This entry records the Fermi velocity, mean nearest-neighbour distance and density of 9 crystals of three elements. The values came from revPBE calculations run in Quantum ESPRESSO. The mean atomic mass in the table was not calculated in these runs. It follows from the formula.

```
crystal                mean atomic mass (u)  mean Fermi velocity (×10⁵ m/s)  mean nearest-neighbour distance (Å)  density (g/cm³)
Li2InPd (F-43m)                       58.78                           8.615                               2.7998             5.78
HfTaC2 (P4/mmm)                       95.87                           7.931                               2.2772            13.35
MnPtSb (half-Heusler)                123.93                           6.771                               2.7208             9.95
Si2GeC (P-4m2)                        35.20                           4.718                               2.0874             3.79
MnAuSb (half-Heusler)                124.56                           4.576                               2.8205             8.98
GeSn2C (P-4m2)                        80.52                           3.791                               2.3974             5.82
FeCo2Ge (Heusler)                     61.59                           3.500                               2.4995             8.51
Co2PI (P-6m2)                         68.94                           2.852                               2.4353             7.01
Fe2PI (P-6m2)                         67.39                           2.322                               2.4396             6.10
```

At the top of the range for Fermi velocity stood Li2InPd with 8.615 ×10⁵ m/s, and at the bottom stood Fe2PI with 2.322 ×10⁵ m/s. Comparing the density with the Fermi velocity gave no clear pattern for this set. The Fermi velocity of Li2InPd (8.615 ×10⁵ m/s) differed clearly from that of GeSn2C (3.791 ×10⁵ m/s), even though their density was nearly equal (5.78 g/cm³ and 5.82 g/cm³).